# Screening of crystals of three elements by elastic constant C12 and formation energy

Using SevenNet 0.13.0 with SevenNet-0, we computed the elastic constant C12 and formation energy for a set of 11 crystals of three elements, listed in the table that follows. The column with the mean atomic mass needs no calculation, since it follows from the chemical formula.

| crystal | C12 (GPa) | mean atomic mass (u) | formation energy (eV/atom) |
|---|---|---|---|
| NiCu2Ag (P4/mmm) | 122 | 73.4 | 0.149 |
| GaFe6Bi (P-6m2) | 91 | 76.7 | 0.077 |
| NaCuHg (P-6m2) | 32 | 95.7 | 0.056 |
| Cr5Ni4Pt (P4/mmm) | 118 | 69.0 | 0.019 |
| SrCa6Si (P4/mmm) | 14 | 44.5 | −0.045 |
| Gd3ZnC (Pm-3m) | 38 | 109.8 | −0.330 |
| Co2IrSi6 (I4/mmm) | 141 | 53.2 | −0.471 |
| Ir4Si3Ge (R3) | 206 | 115.7 | −0.532 |
| Ti2TaSi2 (P4/mbm) | 126 | 66.6 | −0.776 |
| ZrVN2 (P-6m2) | 199 | 42.5 | −1.216 |
| GaBiO3 (R32) | 146 | 65.3 | −1.415 |

Crystals with a higher formation energy mostly have a lower elastic constant C12, though the trend is not strict. Compare NiCu2Ag with SrCa6Si: the formation energy is higher for NiCu2Ag (0.149 eV/atom against −0.045 eV/atom), while the elastic constant C12 is higher (122 GPa against 14 GPa). At the top of the range, the elastic constant C12 of Ir4Si3Ge is highest, at 206 GPa. At the bottom sits SrCa6Si, with 14 GPa.